Crystals that contain tin compared by minimum optical phonon frequency, maximum zone-centre phonon frequency without LO shift and mean nearest-neighbour distance

We calculated the minimum optical phonon frequency, maximum zone-centre phonon frequency without LO shift and mean nearest-neighbour distance of 9 crystals that contain tin with LDA, using SIESTA, and collected the results in the table below. Unlike the other columns, the mean atomic mass is simply worked out from the formula.

| crystal | structure | min. optical phonon at Γ (cm⁻¹) | max. phonon at Γ, no LO shift (cm⁻¹) | mean atomic mass (u) | mean nearest-neighbour distance (Å) |
|---|---|---|---|---|---|
| In3Sn2 | Fmmm | 12.3 | 103.68 | 116.38 | 3.223 |
| AgSn2As2 | R-3m | 60.8 | 166.59 | 99.03 | 2.743 |
| CdSn2As2 | R-3m | 70.0 | 183.11 | 99.93 | 2.777 |
| NaSnAs | P6_3mc | 36.7 | 225.89 | 72.21 | 2.789 |
| Zn3CuSn2 | Pmm2 | 39.9 | 248.81 | 82.85 | 2.559 |
| ZnSnO2 | I4mm | 158.1 | 553.23 | 54.02 | 2.070 |
| MgSnN2 | P3m1 | 123.9 | 661.31 | 42.76 | 2.046 |
| SiSnC2 | P-6m2 | -199.9 | 923.24 | 42.70 | 1.945 |
| SnPN3 | Amm2 | -104.8 | 1072.53 | 38.34 | 1.726 |

The maximum zone-centre phonon frequency without LO shift and the mean nearest-neighbour distance mostly move in opposite directions here. A crystal with a higher maximum zone-centre phonon frequency without LO shift usually has a smaller mean nearest-neighbour distance. One exception is NaSnAs compared with AgSn2As2: NaSnAs has the higher maximum zone-centre phonon frequency without LO shift of the two (225.89 cm⁻¹ against 166.59 cm⁻¹), yet its mean nearest-neighbour distance is larger (2.789 Å against 2.743 Å). The mean nearest-neighbour distance is largest for In3Sn2 (3.223 Å) and smallest for SnPN3 (1.726 Å). A negative entry in the phonon frequencies above marks an imaginary frequency. Where one appears, the structure is not stable as given.